For 11 crystals of space group Pmm2, the volume per atom, formation energy and density given in the table were obtained from MACE-MPA-0+D3(BJ) calculations performed with MACE 0.3.16. Unlike the other columns, the mean atomic mass was obtained from the formula rather than from the calculations.

\begin{tabular}{lrrrr}
\hline
crystal & volume per atom (Å³) & mean atomic mass (u) & formation energy (eV/atom) & density (g/cm³) \\
\hline
NaLi3C4 & 12.884 & 11.48 & 0.0567 & 1.5 \\
AlB3AsN3 & 11.927 & 22.04 & -0.4480 & 3.1 \\
AlGa2BN4 & 11.706 & 29.16 & -0.3830 & 4.1 \\
Ga4As3P & 22.159 & 66.83 & -0.3427 & 5.0 \\
TiHgCl2O2 & 18.767 & 58.56 & -1.7346 & 5.2 \\
Cd8Te6SeS & 32.814 & 110.99 & -0.4134 & 5.6 \\
La2HSe2I & 27.549 & 93.94 & -1.6842 & 5.7 \\
CdHg3I3Br5 & 35.944 & 124.53 & -0.7419 & 5.8 \\
Ba3Ti2SnO9 & 13.477 & 51.36 & -3.0248 & 6.3 \\
W3MoS8 & 17.953 & 75.33 & -0.9651 & 7.0 \\
Sn3PbO4 & 18.510 & 78.42 & -1.4513 & 7.0 \\
\hline
\end{tabular}

Of all entries, CdHg3I3Br5 shows the largest volume per atom, 35.944 Å³, and AlGa2BN4 the smallest, 11.706 Å³. The mean atomic mass and the volume per atom tend to increase together, so that crystals whose mean atomic mass is higher mostly show a larger volume per atom. This trend does not hold for every pair, however. Of AlGa2BN4 and NaLi3C4, AlGa2BN4 has the higher mean atomic mass (29.16 u against 11.48 u), yet its volume per atom (11.706 Å³) is smaller than that of NaLi3C4 (12.884 Å³). Another case of this kind is W3MoS8, whose mean atomic mass of 75.33 u exceeds the 58.56 u of TiHgCl2O2, yet whose volume per atom of 17.953 Å³ is smaller than the corresponding 18.767 Å³.